We ran r2SCAN+D3(BJ) calculations in the unnamed code for 6 sheets that contain bromine, and the table gives their ionisation energy, mean nearest-neighbour distance and band gap.

```
crystal             form  ionisation energy (eV)  mean nearest-neighbour distance (Å)  band gap (eV)
BiBrO       single layer                   7.562                                2.608          2.881
NbBr2O      single layer                   5.964                                2.224          1.144
AuBr            3 layers                   5.508                                2.475          1.980
CdBr2           3 layers                   7.579                                2.784          3.653
IrBr3       single layer                   6.046                                2.494          2.142
Nb2SeS3Br4      3 layers                   5.739                                2.426          1.499
```

Ranking the crystals by mean nearest-neighbour distance gives the same ranking as by band gap, with no crystal out of place. For the mean nearest-neighbour distance, the two ends of the table are NbBr2O at 2.224 Å and CdBr2 at 2.784 Å.